The table lists the density and mean nearest-neighbour distance of 13 crystals of two elements, calculated with SevenNet-0 in SevenNet. The mean atomic mass follows directly from the formula of each crystal and is not a calculated result.

<table>
<tr><th>crystal</th><th>structure</th><th>density (g/cm³)</th><th>mean atomic mass (u)</th><th>mean nearest-neighbour distance (Å)</th></tr>
<tr><td>TiPt2</td><td>Cmmm</td><td>15.5</td><td>146.01</td><td>2.714</td></tr>
<tr><td>PdBi</td><td>Cmc2_1</td><td>11.9</td><td>157.70</td><td>2.888</td></tr>
<tr><td>CuMo3</td><td>R-3m</td><td>9.8</td><td>87.85</td><td>2.667</td></tr>
<tr><td>Pd3P</td><td>Pnma</td><td>9.7</td><td>87.56</td><td>2.359</td></tr>
<tr><td>Co3N</td><td>P6_322</td><td>8.1</td><td>47.70</td><td>1.877</td></tr>
<tr><td>NiB</td><td>Cmcm</td><td>7.2</td><td>34.75</td><td>1.938</td></tr>
<tr><td>VAs</td><td>Pnma</td><td>6.8</td><td>62.93</td><td>2.443</td></tr>
<tr><td>FeAs4</td><td>C2/c</td><td>6.4</td><td>71.11</td><td>2.309</td></tr>
<tr><td>ZrH</td><td>P4_2/mmc</td><td>5.8</td><td>46.12</td><td>2.053</td></tr>
<tr><td>Si7Sn3</td><td>Imm2</td><td>3.8</td><td>55.27</td><td>2.436</td></tr>
<tr><td>MgO</td><td>CsCl type</td><td>3.6</td><td>20.15</td><td>2.301</td></tr>
<tr><td>P3N5</td><td>Imm2</td><td>3.6</td><td>20.37</td><td>1.665</td></tr>
<tr><td>ScN</td><td>zinc blende</td><td>3.3</td><td>29.48</td><td>2.121</td></tr>
</table>

A general tendency is seen: as the density becomes higher, the mean atomic mass mostly becomes higher too. The tendency does not hold for Co3N compared with FeAs4. With density values of 8.1 g/cm³ and 6.4 g/cm³, their mean atomic masses are 47.70 u and 71.11 u, so the mean atomic mass of Co3N is lower. The lower density of FeAs4 compared with Co3N is explained by its larger volume per atom, 18.33 Å³ against 9.75 Å³. The higher mean atomic mass of FeAs4 is outweighed by this, as density is mean atomic mass over volume per atom. The highest density in the table is found for TiPt2 (15.5 g/cm³), the lowest for ScN (3.3 g/cm³).